The ionisation energy and surface energy of films with (100) faces

Listed below are the ionisation energy and surface energy of 12 films with (100) faces, as calculated in VASP with PBEsol.

| crystal | crystal structure | film | ionisation energy (eV) | surface energy (J/m²) |
|---|---|---|---|---|
| MgZnHg3Te5(100) | Imm2 | 6.8 Å | 5.0 | 0.25 |
| MgZnCdO3(100) | Imm2 | 10.0 Å | 5.6 | 1.07 |
| IrSbTe(100) | Pca2_1 | 6.4 Å | 4.9 | 1.08 |
| K2Na3Cl5(100) | I4/mmm | 6.3 Å | 5.8 | 0.28 |
| BaCu2S2(100) | I4/mmm | 5.8 Å | 3.6 | 0.87 |
| La2BiN(100) | P4/nmm | 9.5 Å | 3.0 | 0.85 |
| AlGa2P3(100) | I-4m2 | 5.8 Å | 5.5 | 0.97 |
| Ca2SnO4(100) | Pbam | 8.6 Å | 5.6 | 1.63 |
| RbTlO(100) | P4/nmm | 5.1 Å | 3.7 | 0.13 |
| SnPb2TeSe2(100) | Imm2 | 8.7 Å | 4.5 | 0.29 |
| RbLiSe(100) | P4/nmm | 16.0 Å | 4.0 | 0.38 |
| CdPb3Te4(100) | C2/m | 14.6 Å | 4.2 | 0.41 |

For the crystals considered here, the ionisation energy and the surface energy vary largely independently of each other. The highest ionisation energy in the table belongs to K2Na3Cl5(100), at 5.8 eV, while the lowest is that of La2BiN(100), at 3.0 eV.